This table gives calculated values of the maximum gap near the Fermi level and substitution energy for 7 chlorine-doped crystals. All calculations were carried out with LDA in Quantum ESPRESSO 7.5.

| crystal | crystal structure | defect | max. gap near the Fermi level (eV) | substitution energy (eV) |
|---|---|---|---|---|
| Si2N2O | Cmc2_1 | Cl-doped, cell of 30 atoms | 3.840 | 6.7 |
| MgSiO3 | C2/m | Cl-doped, cell of 30 atoms | 3.832 | 6.3 |
| Ta2O5 | Cmmm | Cl-doped, cell of 28 atoms | 2.360 | 3.5 |
| Mg4Se3S | R3m | Cl-doped, cell of 32 atoms | 2.291 | 0.8 |
| Zn2CdSe3 | P3m1 | Cl-doped, cell of 24 atoms | 0.703 | 0.3 |
| Cs2Nb2I3Br3 | Amm2 | Cl-doped, cell of 30 atoms | 0.696 | −0.7 |
| MgZnCd4Se6 | Pm | Cl-doped, cell of 24 atoms | 0.661 | 0.3 |

Of the crystals in the table, Cl-doped Si2N2O has the largest maximum gap near the Fermi level (3.840 eV) and Cl-doped MgZnCd4Se6 the smallest maximum gap near the Fermi level (0.661 eV). Crystals with a higher substitution energy tend to have a larger maximum gap near the Fermi level as well, although the trend is not perfect. The trend does not hold everywhere. Compare Cl-doped MgZnCd4Se6 and Cl-doped Cs2Nb2I3Br3, with a substitution energy of 0.3 eV and −0.7 eV respectively. Although Cl-doped MgZnCd4Se6 has the higher substitution energy, its maximum gap near the Fermi level of 0.661 eV is smaller than the 0.696 eV found for Cl-doped Cs2Nb2I3Br3. Of the crystals in the table, 3 contain oxygen. Their mean maximum gap near the Fermi level is 3.344 eV, whereas that of the rest is 1.088 eV.

Each defect is neutral, and its energy is calculated with the pure elements as the source or sink of atoms.